Crystals of four elements and their densities of states near the Fermi level

Using Quantum ESPRESSO at the vdW-DF-cx level, we obtain the densities of states near the Fermi level for 10 crystals of four elements. The table below summarizes them. All structures enter these calculations after a prior relaxation with PBEsol. We derive the mean atomic mass from the formula alone, not from the calculations.

| crystal | DOS within 0.2 eV of the Fermi level (states/eV per atom) | mean atomic mass (u) |
|---|---|---|
| Si2Ge2PbC (Imm2) | 0.381 | 70 |
| In3Cu3Bi2N2 (P4mm) | 0.441 | 98 |
| AlIn3Bi2P2 (R3m) | 0.154 | 106 |
| Zr3GaMo3Sn (R3) | 1.112 | 94 |
| In3Au3Bi2N2 (P4mm) | 0.430 | 138 |
| ScZrNi3Ru3 (P-4m2) | 0.997 | 77 |
| Hf2Ti2VN5 (I4/mmm) | 0.480 | 57 |
| AlIn3SbN3 (Pmm2) | 0.139 | 67 |
| Si2Ge2SnC (Imm2) | 0.240 | 55 |
| ScAlTe2H2 (Pmm2) | 0.204 | 55 |

Zr3GaMo3Sn shows the highest density of states near the Fermi level in the table (1.112 states/eV per atom), while AlIn3SbN3 shows the lowest (0.139 states/eV per atom). We find no clear connection between the density of states near the Fermi level and the mean atomic mass of these crystals. A mean density of states near the Fermi level of 0.166 states/eV per atom characterizes the 3 crystals that contain aluminium, compared with 0.583 states/eV per atom for the others.